Films with (10-10) faces and their calculated mean nearest-neighbour distance and surface energy

We take 10 films with (10-10) faces and compare their mean nearest-neighbour distance and surface energy, calculated with SevenNet-l3i5 using SevenNet.

```
crystal        crystal structure    film  mean nearest-neighbour distance (Å)  surface energy (J/m²)
MgZnO2(10-10)               R-3m   4.3 Å                               1.9170                    1.7
FeSi(10-10)            NiAs type   7.2 Å                               2.3132                    1.6
NiCu(10-10)                 R-3m   5.7 Å                               2.4348                    1.8
AlNi(10-10)                 R-3m   8.7 Å                               2.4349                    1.5
TiS(10-10)             NiAs type   5.6 Å                               2.4528                    0.7
Cu5Pt(10-10)               P-3m1   9.1 Å                               2.5007                    1.6
Pt2Ge(10-10)               P-62m  11.9 Å                               2.5189                    1.0
MgTe(10-10)            NiAs type  10.9 Å                               2.9459                    0.3
Lu(10-10)                    hcp  15.2 Å                               3.3995                    0.7
Sr(10-10)                    hcp  10.8 Å                               4.2221                    0.1
```

The highest surface energy belongs to NiCu(10-10), at 1.8 J/m², and the lowest surface energy to Sr(10-10), at 0.1 J/m². On the whole, the crystals with a larger mean nearest-neighbour distance are the ones with a lower surface energy. Compare Cu5Pt(10-10) and AlNi(10-10). The mean nearest-neighbour distance of Cu5Pt(10-10) is larger (2.5007 Å against 2.4349 Å), but its surface energy is higher (1.6 J/m² against 1.5 J/m²). AlNi(10-10) and TiS(10-10) have nearly the same mean nearest-neighbour distance, 2.4349 Å and 2.4528 Å, but clearly different surface energies, 1.5 J/m² and 0.7 J/m².